This table holds 7 crystals that contain iron. Each row gives the Debye temperature, Young's modulus and volume per atom, calculated with PET-OMat-S in UPET.

```json
[
  {"crystal": "MnFe3 (C2/m)", "elastic Debye temperature (K)": 406.67, "Young's modulus (GPa)": 149, "volume per atom (Å³)": 11.0},
  {"crystal": "MnFeCo2Ni2 (P4mm)", "elastic Debye temperature (K)": 418.69, "Young's modulus (GPa)": 166, "volume per atom (Å³)": 11.1},
  {"crystal": "Fe14CoPd (Pm-3m)", "elastic Debye temperature (K)": 444.57, "Young's modulus (GPa)": 198, "volume per atom (Å³)": 11.9},
  {"crystal": "MnFeAgO4 (Imma)", "elastic Debye temperature (K)": 386.02, "Young's modulus (GPa)": 106, "volume per atom (Å³)": 12.0},
  {"crystal": "Al8FeRuOs2 (Pm)", "elastic Debye temperature (K)": 455.85, "Young's modulus (GPa)": 210, "volume per atom (Å³)": 13.9},
  {"crystal": "Fe3NiSb3As5 (Pm)", "elastic Debye temperature (K)": 343.42, "Young's modulus (GPa)": 140, "volume per atom (Å³)": 17.6},
  {"crystal": "ZnFe2HgSb4 (P-3m1)", "elastic Debye temperature (K)": 230.88, "Young's modulus (GPa)": 83, "volume per atom (Å³)": 20.8}
]
```

As a rule, a higher Young's modulus comes with a higher Debye temperature. The rule is a tendency, not a law. MnFeAgO4 has a Young's modulus of 106 GPa and a Debye temperature of 386.02 K. Fe3NiSb3As5 has a higher Young's modulus, 140 GPa. Its Debye temperature, 343.42 K, is nonetheless lower. This pair goes against the trend. The Debye temperature of Al8FeRuOs2 is 455.85 K. This is the highest value here. The lowest value belongs to ZnFe2HgSb4, at 230.88 K.